### Table of mean nearest-neighbour distance and density for crystals that contain lithium

For 12 crystals that contain lithium I calculated the mean nearest-neighbour distance and density with AM05, using SIESTA, and collected the results below. The mean atomic mass is simply taken from each formula and isn't part of the calculated results.

```
crystal              mean atomic mass (u)  mean nearest-neighbour distance (Å)  density (g/cm³)
Li2Pb5 (P4/mbm)                     150.0                                3.142            9.330
LiCu3Sn2 (P-3m1)                     72.5                                2.513            6.732
NaLiBi2Te4 (I-4m2)                  119.8                                3.115            6.418
LiMoO2 (R-3m)                        33.7                                2.072            6.299
LiYCu2P2 (P-3m1)                     47.5                                2.445            5.459
LiAgF (C2/m)                         44.6                                2.182            5.385
LiMgGa2Ge2 (P3m1)                    52.7                                2.695            4.797
SrLi2Nb2O7 (I4/mmm)                  33.3                                2.036            4.648
NaLiTi4O8 (F-43m)                    25.0                                2.009            3.752
LiBr (rock salt)                     43.4                                2.749            3.472
LiMg3 (Fm-3m)                        20.0                                3.028            1.551
LiHS (Ama2)                          13.3                                1.759            1.372
```

The mean nearest-neighbour distance runs from 1.759 Å for LiHS up to 3.142 Å for Li2Pb5. Mean atomic mass and mean nearest-neighbour distance tend to move together here. The crystals with a higher mean atomic mass mostly show a larger mean nearest-neighbour distance. LiAgF and LiMg3 go against this. LiAgF has the higher mean atomic mass of the two (44.6 u against 20.0 u), yet its mean nearest-neighbour distance is smaller: 2.182 Å against 3.028 Å.